**Results for point defects in crystals that contain beryllium: density of states near the Fermi level and defect formation energy**

Using VASP at the PBEsol level, we calculated the density of states near the Fermi level and defect formation energy of 18 point defects in crystals that contain beryllium. The values are listed below.

```
crystal      crystal structure                                                                        defect  DOS within 0.4 eV of the Fermi level (states/eV per atom)  defect formation energy (eV)
Be2Mo                 P6_3/mmc                             Mo-on-Be antisite (site 2 of 2), cell of 36 atoms                                                      0.352                          3.93
Be2Si2As3P                  Pm                             Be-on-As antisite (site 1 of 3), cell of 32 atoms                                                      0.137                          3.51
TiVBe4                   F-43m                                                  Ti vacancy, cell of 23 atoms                                                      0.815                          3.44
YNbBe2Si2                P-3m1   Si-on-Nb antisite, +2% biaxial strain in the (0001) plane, cell of 24 atoms                                                      0.318                          3.17
YTaBe2Si2                P-3m1                                             Be interstitial, cell of 25 atoms                                                      0.261                          2.28
Be4NiSi                  F-43m                                           Be-on-Ni antisite, cell of 24 atoms                                                      0.236                          2.15
TaBe12                  I4/mmm                                   Be vacancy (12-fold site), cell of 25 atoms                                                      0.194                          1.69
TiBe12                  I4/mmm                                   Be vacancy (10-fold site), cell of 25 atoms                                                      0.220                          1.62
HfTi3Be4Si4               P2/m                                              C interstitial, cell of 25 atoms                                                      0.282                          1.55
LiBeCuIr                 F-43m                                           Be-on-Ir antisite, cell of 32 atoms                                                      0.255                          1.04
BeGeAs2                   P3m1                                           As-on-Ge antisite, cell of 36 atoms                                                      0.139                          0.89
Be3Ni                   I4/mmm                                              H interstitial, cell of 37 atoms                                                      0.240                          0.46
Be4GaRe                  F-43m                                              H interstitial, cell of 25 atoms                                                      0.446                          0.34
BeAu                     P2_13                                           Be-on-Au antisite, cell of 32 atoms                                                      0.202                          0.30
BeAuSb                  Cmc2_1                                                  Au vacancy, cell of 23 atoms                                                      0.151                          0.14
BeNi                    P4/mmm  Be-on-Ni antisite, −0.8% biaxial strain in the (001) plane, cell of 32 atoms                                                      0.399                          0.09
TiBeTeC                    R3m                                                   C vacancy, cell of 27 atoms                                                      0.486                         -2.08
HfBe2                   P6/mmm                                              N interstitial, cell of 37 atoms                                                      0.522                         -2.44
```

The defect formation energy ranges from -2.44 eV for the N interstitial in HfBe2 to 3.93 eV for the Mo-on-Be antisite in Be2Mo. For this set of crystals, the density of states near the Fermi level neither rises nor falls consistently with the defect formation energy. For the 5 crystals that contain silicon, the mean defect formation energy comes to 2.53 eV. For all other crystals it is 0.72 eV.

The defect energies are for neutral defects, with atoms exchanged with the pure elements.